Below are maximum shift of a host atom, defect formation energy and gap between filled and empty levels of 8 point defects in crystals that contain magnesium, calculated with r2SCAN using VASP 6.6.1.

```
crystal    crystal structure                                             defect  max. shift of a host atom (Å)  defect formation energy (eV)  gap between filled and empty levels (eV)
MgZn5Se6                Pmm2         Zn vacancy (site 2 of 3), cell of 23 atoms                          0.175                          3.85                                     0.000
MgSc2Se4              spinel                  Se interstitial, cell of 29 atoms                          1.244                          1.39                                     1.234
MgSiP2O8                Amm2                   O interstitial, cell of 25 atoms                          0.225                          3.06                                     1.659
MgZnCd2O4                 Pm  Zn-on-Cd antisite (site 1 of 2), cell of 32 atoms                          0.228                         -0.80                                     1.008
MgO2                    Pa-3                  Li interstitial, cell of 25 atoms                          0.263                          1.76                                     0.000
MgTe                  P6_422                       Te vacancy, cell of 23 atoms                          0.353                          2.11                                     0.812
Mg5ZnO6                P-6m2          O vacancy (site 1 of 4), cell of 35 atoms                          0.054                          7.06                                     1.127
MgSc2S4               spinel                  Sc interstitial, cell of 29 atoms                          1.832                         -0.14                                     0.000
```

At 1.832 Å, the maximum shift of a host atom of the Sc interstitial in MgSc2S4 is the largest here. The maximum shift of a host atom of the O vacancy in Mg5ZnO6, 0.054 Å, is the smallest. The defect formation energy and the maximum shift of a host atom tend to move in opposite directions: higher defect formation energy, smaller maximum shift of a host atom. The Se interstitial in MgSc2Se4 and the Zn-on-Cd antisite in MgZnCd2O4 go against this: the Se interstitial in MgSc2Se4 has the higher defect formation energy (1.39 eV vs -0.80 eV), yet its maximum shift of a host atom is larger (1.244 Å vs 0.228 Å). The 4 crystals that contain oxygen have a mean maximum shift of a host atom of 0.193 Å, the others 0.901 Å. Defect energies here are for neutral defects, with atoms exchanged with the pure elements.